## Crystals that contain mercury: density and volume per atom

The numbers in this table are calculated, not measured: density and volume per atom for 14 crystals that contain mercury, from r2SCAN runs in VASP. For the mean atomic mass, the formula is all we need, so it isn't a result of the calculations.

| crystal | structure | density (g/cm³) | volume per atom (Å³) | mean atomic mass (u) |
|---|---|---|---|---|
| K2HgSnTe2S2 | Fmm2 | 3.959 | 37.58 | 90 |
| Cd3HgTeSeS2 | Amm2 | 5.830 | 28.79 | 101 |
| Cd3HgSe4 | Pm | 6.084 | 29.13 | 107 |
| Ag2HgSnSe3S | Cm | 6.132 | 27.22 | 101 |
| Zn3HgTe2Se2 | Cm | 6.186 | 27.17 | 101 |
| HgTe4S | Pmmn | 6.227 | 33.02 | 124 |
| HgP2 | P2_1/c | 6.262 | 23.21 | 88 |
| ZnHg3S4 | Amm2 | 6.779 | 24.35 | 99 |
| GaCuHg2Se3S | P1 | 6.790 | 24.56 | 100 |
| Hg2TeS | P3m1 | 7.563 | 30.79 | 140 |
| SrHgO2 | Pnma | 8.333 | 15.95 | 80 |
| GaHg | Aem2 | 9.761 | 22.99 | 135 |
| HgPd3C | Pm-3m | 12.120 | 14.57 | 106 |
| AuHg2Bi | F-43m | 13.897 | 24.11 | 202 |

AuHg2Bi comes out with the highest density, 13.897 g/cm³. The lowest density belongs to K2HgSnTe2S2, at 3.959 g/cm³. On the whole, crystals with a higher density have a smaller volume per atom, though not every pair follows this. Not every pair follows it. For Hg2TeS the density is 7.563 g/cm³ and for Zn3HgTe2Se2 it is 6.186 g/cm³, but the volume per atom of Hg2TeS (30.79 Å³) is larger than that of Zn3HgTe2Se2 (27.17 Å³). The higher density of Hg2TeS comes from heavier atoms: 140 u on average for Hg2TeS, 101 u for Zn3HgTe2Se2. That outweighs its larger volume per atom, since density is mean atomic mass over volume per atom.